The following table contains calculated Poisson's ratios for 14 crystals of space group C2/m. The calculations were done with MACE-MPA-0 in MACE. The column with the mean atomic mass is determined by the formula of each crystal rather than by the calculations.

```
crystal     Poisson's ratio  mean atomic mass (u)
NiAg2Hg               0.385                   119
Ta6WB7                0.241                    96
LaTaPb2O6             0.344                    83
Nb2Co7                0.342                    66
CoCu2                 0.310                    62
Co2Cu                 0.310                    60
Co4Ni                 0.276                    59
Mg4ZnSe5              0.241                    56
MnFe2                 0.216                    56
Ba2SrCa15             0.306                    54
V2NiS4                0.257                    41
BaCa3O4               0.240                    40
Li3GaIn2O6            0.272                    35
Sc3AlN4               0.226                    27
```

NiAg2Hg has the highest Poisson's ratio in the table, at 0.385, while the lowest Poisson's ratio, 0.216, belongs to MnFe2. Crystals with a higher mean atomic mass tend to have a higher Poisson's ratio as well, although the trend is not without exceptions. This does not hold for Ta6WB7 and Ba2SrCa15. Although the mean atomic mass of Ta6WB7 is higher (96 u compared with 54 u), its Poisson's ratio of 0.241 is lower than the 0.306 of Ba2SrCa15.